Mean nearest-neighbour distance, effective hole mass and band gap in a set of crystals of four elements

For 7 crystals of four elements, the mean nearest-neighbour distance, effective hole mass and band gap were calculated with PBEsol using GPAW, and the results are given below.

```
crystal              mean nearest-neighbour distance (Å)  hole mass (mₑ)  band gap (eV)
Ca6As2Br3Cl3 (Pmmm)                               2.8651            0.36          1.550
NaCaLaCl6 (P312)                                  2.7484            1.48          4.577
Be2SiGeAs4 (I-4)                                  2.2842            0.20          0.506
SrGaSnH (P3m1)                                    2.1942            0.07          0.449
ZrTiSn2O6 (I4mm)                                  1.9955            0.47          1.398
YV2BiO8 (I-4)                                     1.8347            1.45          2.323
Zn4SiGeO8 (P3m1)                                  1.8218            1.31          1.911
```

The band gap of NaCaLaCl6, 4.577 eV, is the largest value in the table, and that of SrGaSnH, 0.449 eV, is the smallest. The effective hole mass and the band gap tend to rise together: a larger effective hole mass usually goes with a larger band gap. ZrTiSn2O6 and Ca6As2Br3Cl3 break the pattern. The effective hole mass is 0.47 mₑ for ZrTiSn2O6 and 0.36 mₑ for Ca6As2Br3Cl3, yet the band gap of ZrTiSn2O6, 1.398 eV, is smaller than the 1.550 eV of Ca6As2Br3Cl3.

Band gaps calculated with PBEsol are usually smaller than measured ones. Some of the crystals considered here exist only on paper, and the calculations do not show whether all of them can be made.